Here we look at 7 films with (001) faces. For each one, the table gives the band gap, ionisation energy and electron affinity as calculated with vdW-DF-cx using SIESTA 5.4.2. Before these calculations, the crystal structures had been relaxed with PBEsol.

```
crystal       crystal structure    film  band gap (eV)  ionisation energy (eV)  electron affinity (eV)
Al4GeO8(001)               C2/m  15.1 Å          1.937                     6.7                     4.8
ZrTiO4(001)                P2_1  15.2 Å          2.645                     4.2                     1.5
Ba2ZrO4(001)             I4/mmm   6.7 Å          2.772                     3.2                     0.4
HfO2(001)                  Pbca   5.0 Å          3.208                     7.3                     4.1
ZrGeO4(001)              I4_1/a  10.5 Å          3.824                     7.4                     3.6
La2O3(001)                P-3m1   6.0 Å          4.076                     5.5                     1.4
RbCl(001)             rock salt  16.3 Å          5.252                     5.8                     0.6
```

One trend stands out: when the ionisation energy is higher, the electron affinity is in most cases larger too. Not every pair follows it. Compare ZrGeO4(001) and Al4GeO8(001): the ionisation energy of ZrGeO4(001) is 7.4 eV, that of Al4GeO8(001) is 6.7 eV, but for the electron affinity we find 3.6 eV for ZrGeO4(001) and 4.8 eV for Al4GeO8(001), so the electron affinity of ZrGeO4(001) is smaller.

Here is another way to group the data. Taking only the 3 crystals that contain zirconium, the mean ionisation energy is 4.9 eV. All the others give 6.3 eV. A quick scan shows that the ionisation energy ranges from 3.2 eV for Ba2ZrO4(001) up to 7.4 eV for ZrGeO4(001).